Shear modulus and volume per atom of crystals of three elements

This table contains 15 crystals of three elements with their shear modulus and volume per atom, calculated with MACE-MPA-0 in MACE 0.3.16. The mean atomic mass is not a calculated result. It follows from the chemical formula.

| crystal | shear modulus (GPa) | mean atomic mass (u) | volume per atom (Å³) |
|---|---|---|---|
| MnCd3Se4 (Pmm2) | 13.0 | 89 | 29.222 |
| Zn4TeSe3 (P-43m) | 23.6 | 78 | 25.264 |
| Ge4SnSe5 (R-3m) | 29.0 | 80 | 23.584 |
| NiRh2Te4 (Cm) | 30.5 | 111 | 22.092 |
| GePb4C3 (Amm2) | 27.4 | 117 | 21.809 |
| Y2Al5In (I4/mmm) | 50.4 | 53 | 20.348 |
| ZrTiSi2 (Pmmm) | 40.4 | 49 | 16.550 |
| NaPd2O3 (R-3m) | 14.7 | 47 | 15.208 |
| NiPt6Si (P4/mmm) | 62.5 | 157 | 14.668 |
| Ti7CoCu8 (Pmm2) | 49.2 | 56 | 14.064 |
| GeCO4 (P1) | 26.5 | 25 | 13.169 |
| FeCoSi4 (Imma) | 39.0 | 38 | 13.002 |
| MgZn4O5 (I-4) | 42.4 | 37 | 12.362 |
| Ni6SiGe2 (P-62m) | 64.4 | 58 | 11.621 |
| FeCoB (Ima2) | 150.3 | 42 | 8.792 |

The highest shear modulus in the table is that of FeCoB (150.3 GPa), the lowest that of MnCd3Se4 (13.0 GPa). Crystals with a higher shear modulus tend to have a smaller volume per atom. Y2Al5In and GeCO4 do not follow this tendency. The shear modulus of Y2Al5In is higher (50.4 GPa vs. 26.5 GPa), yet its volume per atom is larger than that of GeCO4 (20.348 Å³ vs. 13.169 Å³). For the 3 entries that contain cobalt, the mean shear modulus is 79.5 GPa. It is 35.4 GPa for all other entries.